### Electron affinity and minimum direct gap across sheets that contain selenium

Below are 10 sheets that contain selenium. For each one, the table gives electron affinity and minimum direct gap. The values come from PBE calculations in GPAW. The crystal structures were relaxed beforehand with PBE+D3(BJ).

| crystal | form | electron affinity (eV) | minimum direct gap (eV) |
|---|---|---|---|
| ZrHf3Se8 | 2 layers | 5.1 | 0.4 |
| GeSn2Se6 | single layer | 5.3 | 0.8 |
| Hf3Se2S4 | 2 layers | 5.2 | 0.8 |
| SnSe2 | 4 layers | 5.1 | 0.9 |
| BiSbSe3 | single layer | 4.9 | 1.1 |
| InSe | 2 layers | 4.3 | 1.2 |
| HfSe2 | 5 layers | 5.1 | 1.3 |
| PtSnSe4 | single layer | 4.5 | 1.3 |
| Sc2CdSe4 | parallel, Se over a deeper Se | 4.1 | 1.4 |
| MoSe2 | turned 180°, Se over Se | 3.9 | 1.5 |

There is a tendency here. A larger electron affinity mostly means a smaller minimum direct gap. Compare HfSe2 with BiSbSe3. HfSe2 has the larger electron affinity: 5.1 eV against 4.9 eV. Its minimum direct gap is larger, though: 1.3 eV against 1.1 eV. For the 3 crystals that contain hafnium, the mean electron affinity comes to 5.1 eV. For all other crystals, it comes to 4.6 eV.